We look at 7 crystals of three elements. The table gives their density of states near the Fermi level and Fermi velocity. The values were calculated in VASP with BLYP. The crystal structures were relaxed beforehand with PBE. Note the mean atomic mass column. It is taken from the formula, not from the calculations.

<table>
<tr><th>crystal</th><th>structure</th><th>DOS within 0.2 eV of the Fermi level (states/eV per atom)</th><th>mean atomic mass (u)</th><th>mean Fermi velocity (×10⁵ m/s)</th></tr>
<tr><td>CuHg2Ir</td><td>P4/mmm</td><td>0.421</td><td>164.24</td><td>6.43</td></tr>
<tr><td>CuHg2Ru</td><td>P4/mmm</td><td>0.758</td><td>141.45</td><td>3.87</td></tr>
<tr><td>MnPtSb</td><td>half-Heusler</td><td>0.283</td><td>123.93</td><td>7.19</td></tr>
<tr><td>ZrAlN2</td><td>P-3m1</td><td>0.254</td><td>36.55</td><td>6.74</td></tr>
<tr><td>TiWSi2</td><td>P-6m2</td><td>0.452</td><td>71.97</td><td>4.24</td></tr>
<tr><td>CoIr2Ru</td><td>C2/m</td><td>1.182</td><td>136.11</td><td>4.21</td></tr>
<tr><td>NiCuHg2</td><td>P4/mmm</td><td>0.504</td><td>130.85</td><td>6.58</td></tr>
</table>

There is a trend. A higher Fermi velocity tends to go with a lower density of states near the Fermi level. The trend fails for MnPtSb and ZrAlN2. Their Fermi velocity values are 7.19 ×10⁵ m/s and 6.74 ×10⁵ m/s. Their density of states near the Fermi level values are 0.283 states/eV per atom and 0.254 states/eV per atom. The density of states near the Fermi level of MnPtSb is higher, although its Fermi velocity is higher. Of all the crystals, MnPtSb has the highest Fermi velocity. It is 7.19 ×10⁵ m/s. At the other end stands CuHg2Ru, with 3.87 ×10⁵ m/s. The Fermi velocity of TiWSi2 is 4.24 ×10⁵ m/s, close to the 4.21 ×10⁵ m/s of CoIr2Ru. The density of states near the Fermi level, however, is 0.452 states/eV per atom for TiWSi2 and 1.182 states/eV per atom for CoIr2Ru.